The following table gives the density of states near the Fermi level and work function for 8 films that contain tantalum. Every entry is the result of a vdW-DF-cx calculation performed with VASP 6.6.1. Before these calculations, I relaxed the structures with a different method, PBE.

```
crystal         crystal structure                     film  DOS within 0.2 eV of the Fermi level (states/eV per atom)  work function (eV)
TiTa2Mo3(100)                   –  10 Å, Ti at the surface                                                        1.2                3.78
Ta2NbMo3(100)                   –  10 Å, Nb at the surface                                                        1.3                3.94
TaNb2C3(001)                 Immm                    9.5 Å                                                        0.4                3.95
TaMo(100)                       –  10 Å, Ta at the surface                                                        1.3                4.06
TaW2MoSi8(100)                  –   9 Å, Ta at the surface                                                        0.5                4.28
TaGe2(0001)                P6_222                    9.1 Å                                                        0.6                4.53
TiTa(010)                    Cmmm                    4.6 Å                                                        1.9                4.55
TaNbAsP(010)                 Imm2                    6.8 Å                                                        0.6                4.80
```

No crystal in the table exceeds TiTa(010) in density of states near the Fermi level (1.9 states/eV per atom), and none falls below TaNb2C3(001) (0.4 states/eV per atom). I have looked for a pattern linking density of states near the Fermi level and work function in these data and found none that is clear.